Computed elastic constant C11, Young's modulus and density of crystals that contain barium

In the following table you will find 6 crystals that contain barium together with their elastic constant C11, Young's modulus and density. All of these numbers were calculated with PBE+SOC in SIESTA 5.4.2.

| crystal | structure | C11 (GPa) | Young's modulus (GPa) | density (g/cm³) |
|---|---|---|---|---|
| BaS | rock salt | 94 | 62.7 | 4.2 |
| BaSe | rock salt | 85 | 55.8 | 4.8 |
| BaO | rock salt | 126 | 99.9 | 5.8 |
| BaTiO3 | cubic perovskite | 288 | 273.4 | 5.9 |
| BaZrO3 | cubic perovskite | 295 | 234.0 | 6.0 |
| BaSnO3 | cubic perovskite | 250 | 219.4 | 6.8 |

A higher density usually goes with a higher elastic constant C11 here. BaSe and BaS go against this: with 4.8 g/cm³ against 4.2 g/cm³, BaSe has the higher density, while its elastic constant C11 (85 GPa) is lower than that of BaS (94 GPa).